Using GPAW at the LDA level, I obtained the transverse speed of sound, bulk modulus and elastic constant C13 for 9 crystals of three elements, as tabulated below.

```
crystal           transverse speed of sound (km/s)  bulk modulus (GPa)  C13 (GPa)
NaSnAs (P6_3mc)                              2.028               32.58      19.50
GaTlSe2 (I4/mcm)                             1.591               39.00      23.60
LiGaSe2 (I-42d)                              2.013               43.08      38.38
KYO2 (R-3m)                                  3.674               98.50      44.12
ZnHgSe2 (P3m1)                               1.674               61.72      44.31
SiGe2Pb (P-4m2)                              2.277               60.93      44.51
AlGaS3 (R3c)                                 3.584              107.02      63.32
SrMgO2 (R-3m)                                3.677              123.53      72.82
AlInO3 (R32)                                 3.954              217.90     134.44
```

The bulk modulus ranges from 32.58 GPa for NaSnAs to 217.90 GPa for AlInO3. As a rule, though not without exceptions, the crystals with a higher bulk modulus are also those whose elastic constant C13 is higher. Compare KYO2 and SiGe2Pb. The bulk modulus of KYO2 is higher (98.50 GPa against 60.93 GPa), but its elastic constant C13 is lower (44.12 GPa against 44.51 GPa), contrary to the tendency.